Below: maximum shift of a host atom, defect formation energy and outward shift of the neighbours for 8 point defects in crystals that contain tin, as calculated with PBEsol in the unnamed code.

```
crystal,crystal structure,defect,max. shift of a host atom (Å),defect formation energy (eV),mean outward shift of neighbours (Å)
Si3Ge4Sn,P-43m,"Sn vacancy, cell of 31 atoms",0.329,2.518,-0.33
Si4GeSn,P-1,"Sn vacancy, cell of 35 atoms",0.391,3.339,-0.21
Ge2Sn,P3m1,"Ge-on-Sn antisite (site 2 of 2), cell of 24 atoms",0.157,-0.080,-0.12
Si14SnC,P-42m,"Si vacancy (site 2 of 5), cell of 31 atoms",0.178,2.595,-0.09
LiMg14Sn,Amm2,"Mg vacancy (site 6 of 7), cell of 31 atoms",0.090,0.688,-0.04
Nb3Sn,Pm-3n,"Nb-on-Sn antisite, cell of 32 atoms",0.028,0.672,-0.02
AuSnAs,C2,"As-on-Au antisite, cell of 36 atoms",0.145,0.975,0.03
Sn2TeS3,R-3m,"S vacancy, cell of 23 atoms",0.556,1.217,0.10
```

In most cases, a crystal with a larger maximum shift of a host atom also showed a higher defect formation energy. Against this tendency, the defect formation energy of the Ge-on-Sn antisite in Ge2Sn (-0.080 eV) was lower than that of the Mg vacancy in LiMg14Sn (0.688 eV), even though the Ge-on-Sn antisite in Ge2Sn had the larger maximum shift of a host atom (0.157 Å against 0.090 Å). The largest maximum shift of a host atom in the table was found for the S vacancy in Sn2TeS3, at 0.556 Å. The smallest maximum shift of a host atom was that of the Nb-on-Sn antisite in Nb3Sn, at 0.028 Å. Energies of the neutral defects were referenced to the pure elements, with which atoms were exchanged.